None of the numbers in this table were measured. They are the band gaps of 10 crystals that contain indium, computed with RPBE in SIESTA. The atomic positions and cell shapes come from an earlier relaxation with PBEsol, a different method from the one used for the values themselves. Unlike the other columns, the mean atomic mass requires no calculation of the crystal. The formula alone fixes it. Band gaps calculated with RPBE are usually smaller than measured ones.

| crystal | band gap (eV) | mean atomic mass (u) |
|---|---|---|
| Al3InN4 (P6_3mc) | 2.9 | 31.47 |
| Al2GaInO6 (Pm) | 2.6 | 33.45 |
| Zn3GaInO6 (R3m) | 1.4 | 43.33 |
| Sc5In2N7 (I4/mmm) | 0.3 | 39.46 |
| AlInCd3O6 (R3m) | 0.2 | 52.28 |
| Ba6InAg (P-6m2) | 0.0 | 130.83 |
| AlIn (R-3m) | 0.0 | 70.90 |
| In4Ag3Au (P3m1) | 0.0 | 122.48 |
| ScInCo6N2 (P4/mmm) | 0.0 | 54.14 |
| In2Ni (P-3m1) | 0.0 | 96.11 |

- As a rule of thumb, the band gap runs against the mean atomic mass here. A crystal whose mean atomic mass is higher mostly has a band gap that is smaller.
- One exception is Zn3GaInO6. Its mean atomic mass of 43.33 u is higher than the 39.46 u of Sc5In2N7, but its band gap, at 1.4 eV, is larger than that of Sc5In2N7, at 0.3 eV.
- On average, the band gap is 1.4 eV for the 4 crystals that contain aluminium and 0.3 eV for the remaining ones.